# Calculated volume per atom and density for crystals of space group Cmmm

The values in the following table are the volume per atom and density of 15 crystals of space group Cmmm. I obtained them from WC calculations carried out in GPAW. Mean atomic masses are taken from the formula of each crystal. They are not calculated results.

| crystal | mean atomic mass (u) | volume per atom (Å³) | density (g/cm³) |
|---|---|---|---|
| SiGeO4 | 27 | 8.70 | 5.24 |
| NbW | 138 | 16.50 | 13.92 |
| TaAlO4 | 45 | 10.40 | 7.23 |
| ZrSiO4 | 31 | 10.29 | 4.93 |
| HfSnO4 | 60 | 12.36 | 8.09 |
| TiMo | 72 | 15.47 | 7.72 |
| ScPO4 | 23 | 9.56 | 4.05 |
| WMoSi2Ge2 | 80 | 14.22 | 9.37 |
| Ta2O5 | 63 | 13.85 | 7.57 |
| HfSiO4 | 45 | 10.23 | 7.32 |
| YTaO4 | 56 | 13.12 | 7.04 |
| LiFeH4 | 11 | 7.33 | 2.52 |
| ScAsO4 | 31 | 10.63 | 4.79 |
| ScSbO4 | 38 | 11.80 | 5.41 |
| LuTaO4 | 70 | 12.77 | 9.10 |

I find the highest density for NbW and the lowest for LiFeH4, at 13.92 g/cm³ and 2.52 g/cm³ respectively. Where one crystal has a higher density than another, its mean atomic mass is usually higher too.

The tendency does not hold for SiGeO4 and ScAsO4: with 5.24 g/cm³ the density of SiGeO4 is higher than the 4.79 g/cm³ of ScAsO4, while the mean atomic mass of SiGeO4, 27 u, is lower than that of ScAsO4, 31 u. Although the atoms of ScAsO4 are heavier than those of SiGeO4, each occupies 10.63 Å³ against 8.70 Å³. That is why ScAsO4 is the less dense crystal. In the series ScPO4 4.05 g/cm³, ScAsO4 4.79 g/cm³, ScSbO4 5.41 g/cm³ a single element is replaced by the next one down its group each time, and each replacement raises the density.